Each row of the table is one of 11 crystals that contain tungsten, and the columns give the volume per atom, minimum optical phonon frequency and longitudinal speed of sound. These values were obtained by calculation with PBEsol in the unnamed plane-wave code.

```
crystal   structure  volume per atom (Å³)  min. optical phonon at Γ (cm⁻¹)  longitudinal speed of sound (km/s)
TiW2CN2       P-6m2                   9.9                           147.40                                7.55
WPbSe4       I4_1/a                  27.9                            21.13                                2.60
WN         wurtzite                  11.5                            84.52                                5.44
W3Mo5N8        C2/m                   9.8                            82.64                                7.74
TaW2N3        P-62m                  10.2                           115.51                                6.43
TaWMo2         P2/m                  15.9                           146.39                                5.49
Nb4W5         P-3m1                  16.4                           109.77                                5.17
Re2W3          R-3m                  15.3                           113.13                                5.27
RuW         WC type                  14.5                           121.91                                5.56
WMo3           P2/m                  15.4                           141.37                                6.09
VWSi2Ge2     P4/mmm                  13.7                           139.28                                6.68
```

There is a tendency here, though not a strict law. A larger volume per atom generally goes with a lower longitudinal speed of sound. Not every pair follows this rule. WMo3 has a larger volume per atom than WN (15.4 Å³ against 11.5 Å³), yet its longitudinal speed of sound is higher: 6.09 km/s against 5.44 km/s. Group the crystals by whether they contain nitrogen. The 4 that do have a mean longitudinal speed of sound of 6.79 km/s, the others one of 5.27 km/s.